Net spin moment per atom and density of states near the Fermi level across films that contain iron

The table below lists the net spin moment per atom and density of states near the Fermi level of 10 films that contain iron, all calculated with PBE in GPAW 26.7.0. The geometries were taken from an earlier relaxation with PBEsol.

\begin{tabular}{lrrrr}
\hline
crystal & crystal structure & film & net moment per atom (μB) & DOS within 0.2 eV of the Fermi level (states/eV per atom) \\
\hline
FeCo2Pt(110) & Pmmm & 4.2 Å & 1.7 & 1.02 \\
Fe3Co5Pt2(110) & – & 10 Å, Pt at the surface & 1.7 & 0.91 \\
FePt(101) & P4/mmm & 8.7 Å & 1.7 & 0.90 \\
FeCo(010) & Imma & 7.9 Å & 2.2 & 0.89 \\
GaFe3(0001) & P6\_3/mmc & 8.2 Å & 1.7 & 0.85 \\
FeB(001) & Cmcm & 7.4 Å & 0.7 & 0.79 \\
Fe3Ge(0001) & P6\_3/mmc & 8.3 Å & 1.6 & 0.73 \\
MnGaFeBi(100) & Pmn2\_1 & 6.2 Å & 1.3 & 0.70 \\
LaFe2BiP(101) & – & 7 Å, Bi at the surface & 0.7 & 0.63 \\
FeF2(001) & rutile & 7.1 Å & 1.3 & 0.35 \\
\hline
\end{tabular}

- FeCo2Pt(110) shows the highest density of states near the Fermi level in this set, 1.02 states/eV per atom, and FeF2(001) the lowest, 0.35 states/eV per atom.
- The net spin moment per atom and the density of states near the Fermi level broadly move together here, with a larger net spin moment per atom typically paired with a higher density of states near the Fermi level.
- FeCo(010) and FeCo2Pt(110) break the pattern: FeCo(010) has the larger net spin moment per atom of the two (2.2 μB versus 1.7 μB), and still its density of states near the Fermi level (0.89 states/eV per atom) is lower than that of FeCo2Pt(110) (1.02 states/eV per atom).
- Splitting the table helps here: the 3 crystals that contain platinum reach a mean density of states near the Fermi level of 0.94 states/eV per atom, and the remaining ones 0.71 states/eV per atom.